Below are Young's modulus, elastic constant C13 and bulk modulus of 9 crystals that contain gallium. None of the values is measured. They were computed in UPET 0.3.1 with PET-MAD-S 1.6. Mean atomic mass comes from the chemical formula, not from the calculations.

```
crystal         structure  Young's modulus (GPa)  C13 (GPa)  mean atomic mass (u)  bulk modulus (GPa)
Ga2TeS               R-3m                  59.24         40                 74.78                  58
KGaF4               I-4m2                  38.75         17                 30.80                  28
GaAgO2               R-3m                 127.04         74                 52.40                 150
Ga2SbP              P-4m2                  93.02         43                 73.05                  61
GaInSb2              P3m1                  62.35         21                107.02                  44
Al2GaInSb4          P-4m2                  63.35         37                 90.69                  48
AlGa3In4Sb4As4        R3m                  69.46         27                 92.63                  52
Al3Ga4InSb8           R3m                  66.23         25                 90.55                  48
Al4Ga4Sb7As           R3m                  72.72         27                 82.13                  52
```

The trend is positive. A higher bulk modulus usually comes with a higher elastic constant C13. AlGa3In4Sb4As4 goes against this trend. Its bulk modulus is higher than that of Al2GaInSb4, 52 GPa against 48 GPa. Yet its elastic constant C13 is lower, 27 GPa against 37 GPa. At the top of the elastic constant C13 range is GaAgO2, with 74 GPa. At the bottom is KGaF4, with 17 GPa.